### Volume per atom and density of crystals that contain antimony, calculated values

The following table gives the volume per atom and density for 9 crystals that contain antimony. These values come from PBE calculations carried out in VASP.

| crystal | structure | volume per atom (Å³) | density (g/cm³) |
|---|---|---|---|
| Na2Sb5 | F-43m | 48.19 | 3.223 |
| Ag2Sb | P6/mmm | 21.48 | 8.697 |
| TbSbO4 | F-43m | 12.46 | 7.656 |
| MgSb7 | F-43m | 35.72 | 5.094 |
| EuMg2Sb2 | P-3m1 | 29.60 | 4.983 |
| SbBr | P4/mmm | 26.80 | 6.248 |
| GaSbTeSe2 | P6_3/mmc | 26.23 | 6.041 |
| Zr4Sb | P4/nbm | 24.44 | 6.612 |
| Li2Sb3 | P-3m1 | 23.38 | 5.386 |

Ag2Sb has the highest density in the table, and Na2Sb5 has the lowest density. A higher density is, in most cases, accompanied by a smaller volume per atom. The trend does not hold for SbBr and Li2Sb3. Although the density of SbBr is higher (6.248 g/cm³ compared with 5.386 g/cm³), its volume per atom is larger, at 26.80 Å³ against 23.38 Å³. Heavier atoms make SbBr the denser of the two. With a mean atomic mass of 100.83 u against 75.83 u for Li2Sb3, it is denser despite the larger volume per atom.